**Crystals with the cubic perovskite structure: transverse speed of sound and degree of spin polarisation near the Fermi level**

The following table gathers 7 crystals with the cubic perovskite structure, together with their transverse speed of sound and degree of spin polarisation near the Fermi level as calculated at the PBE level in the unnamed plane-wave code.

```
crystal  transverse speed of sound (km/s)  degree of spin polarisation (%)
BaRuO3                               3.38                              6.0
YCoO3                                3.00                             71.6
AlRuO3                               3.74                             22.9
YVO3                                 2.99                             46.7
YFeO3                                3.44                             68.2
RuPbO3                               2.56                             12.6
CaRuO3                               3.58                             10.5
```

If you compare the degree of spin polarisation near the Fermi level with the transverse speed of sound, you will not find a consistent pattern in this table. Of all the crystals here, AlRuO3 has the highest transverse speed of sound (3.74 km/s), while RuPbO3 has the lowest (2.56 km/s).